## Results: maximum zone-centre phonon frequencies without LO shift of crystals of space group R3m that contain oxygen

The values of maximum zone-centre phonon frequencies without LO shift shown here for 14 crystals of space group R3m that contain oxygen come from MACE-MPA-0 calculations carried out in MACE 0.3.16. No calculation is needed for the mean atomic mass, which is fixed by the chemical formula.

| crystal | max. phonon at Γ, no LO shift (cm⁻¹) | mean atomic mass (u) |
|---|---|---|
| ZrSi2GeO8 | 1098.57 | 29 |
| Hf3CO8 | 1048.18 | 56 |
| CsLiTaNbO6 | 833.68 | 51 |
| Ca2ZrHfO6 | 816.13 | 45 |
| Ga2CdO4 | 662.96 | 45 |
| PbTiO3 | 571.39 | 61 |
| BaHfO2 | 569.54 | 87 |
| Zn4SnO5 | 560.20 | 46 |
| MgHg4O5 | 543.14 | 91 |
| MgCdO2 | 532.07 | 42 |
| ZrHfCO | 498.69 | 74 |
| SrTiO2 | 476.76 | 42 |
| Mg2Ag2CO | 439.78 | 49 |
| GaCuSeO | 300.79 | 57 |

There is no clear trend linking the mean atomic mass to the maximum zone-centre phonon frequency without LO shift in this set. ZrSi2GeO8 has the highest maximum zone-centre phonon frequency without LO shift in the table, at 1098.57 cm⁻¹, while GaCuSeO has the lowest maximum zone-centre phonon frequency without LO shift, at 300.79 cm⁻¹.